The table that follows reports the formation energy, density of states near the Fermi level, lattice parameter a and density of 7 crystals of space group Cmcm that contain carbon, each calculated with PBEsol in the unnamed plane-wave code.

| crystal | formation energy (eV/atom) | DOS within 0.2 eV of the Fermi level (states/eV per atom) | a (Å) | density (g/cm³) |
|---|---|---|---|---|
| ZrV2C | −0.368 | 0.7 | 3.140 | 6.81 |
| NbC | −0.256 | 0.4 | 3.098 | 7.26 |
| YMn2GeC | −0.476 | 0.6 | 3.705 | 6.85 |
| TiV2C | −0.441 | 0.7 | 3.045 | 6.00 |
| ThFe2SiC | −0.582 | 0.6 | 3.867 | 9.32 |
| NbV2C | −0.418 | 0.5 | 3.065 | 7.41 |
| VC | −0.109 | 0.5 | 2.967 | 6.40 |

The largest lattice parameter a in the table belongs to ThFe2SiC (3.867 Å), and the smallest belongs to VC (2.967 Å). The formation energy and the lattice parameter a largely run against each other, so a higher formation energy mostly comes with a smaller lattice parameter a. The trend does not hold for ZrV2C and TiV2C. Although the formation energy of ZrV2C, −0.368 eV/atom, is higher than that of TiV2C, −0.441 eV/atom, its lattice parameter a is larger, at 3.140 Å against 3.045 Å. The 4 crystals that contain vanadium have a mean lattice parameter a of 3.054 Å, while the others average 3.557 Å.